### Films that contain oxygen: calculated electron affinity, ionisation energy and band gap

The following table reports calculated electron affinity, ionisation energy and band gap for 19 films that contain oxygen, obtained with HSE06@PBE in GPAW. Prior to these calculations, the crystal structures were relaxed with PBE.

| crystal | crystal structure | film | electron affinity (eV) | ionisation energy (eV) | band gap (eV) |
|---|---|---|---|---|---|
| LaLuO3(11-20) | P3m1 | 3.8 Å | 1.364 | 5.8 | 4.44 |
| ZnCdO2(11-20) | P3m1 | 3.4 Å | 4.273 | 7.2 | 2.92 |
| ZnO(10-10) | – | 11 Å, Zn at the surface | 4.845 | 7.4 | 2.51 |
| TaNO(001) | P2_1/c | 10.3 Å | 4.540 | 7.7 | 3.13 |
| InHO2(100) | Pmn2_1 | 10.0 Å | 4.774 | 7.8 | 3.04 |
| MgSiO3(100) | C2/m | 20.8 Å | 3.010 | 8.0 | 4.96 |
| MoPbO4(001) | I4_1/a | 15.4 Å | 3.936 | 8.1 | 4.14 |
| HfSiO4(010) | Cmmm | 9.8 Å | 5.098 | 8.1 | 2.99 |
| ZrGeO4(010) | Cmmm | 10.1 Å | 5.765 | 8.2 | 2.47 |
| WPbO4(001) | I4_1/a | 12.3 Å | 3.533 | 8.2 | 4.71 |
| HfO2(100) | Pca2_1 | 13.2 Å | 2.342 | 8.3 | 5.95 |
| Ga2O3(0001) | R-3c | 6.8 Å | 3.886 | 8.4 | 4.52 |
| Al3GaO6(100) | – | 12 Å, Ga at the surface | 3.193 | 8.5 | 5.29 |
| ZrO2(100) | P4_2/mnm | 7.4 Å | 3.212 | 8.7 | 5.45 |
| ZrSiO4(001) | I4_1/a | 10.6 Å | 2.621 | 8.7 | 6.05 |
| HfGeO4(100) | I-4m2 | 3.9 Å | 4.371 | 9.1 | 4.75 |
| GeSnO4(001) | I4_1/a | 5.5 Å | 6.354 | 9.1 | 2.79 |
| AlPO4(001) | P2_1 | 9.0 Å | 3.627 | 9.2 | 5.58 |
| SnSiO4(110) | I4_1/amd | 7.0 Å | 5.898 | 9.2 | 3.33 |

- In general, the band gap decreases as the electron affinity increases, so that a larger electron affinity mostly goes with a smaller band gap.
- For AlPO4(001) and LaLuO3(11-20) the trend is reversed: AlPO4(001) has the larger electron affinity of the two (3.627 eV against 1.364 eV), while its band gap is larger (5.58 eV against 4.44 eV).
- The same kind of exception also holds for SnSiO4(110) and ZnCdO2(11-20), where the electron affinity of SnSiO4(110) (5.898 eV) is larger than that of ZnCdO2(11-20) (4.273 eV), although the band gap of SnSiO4(110) (3.33 eV) is larger than the 2.92 eV of ZnCdO2(11-20).
- Values of the band gap span the interval between 2.47 eV, found for ZrGeO4(010), and 6.05 eV, found for ZrSiO4(001).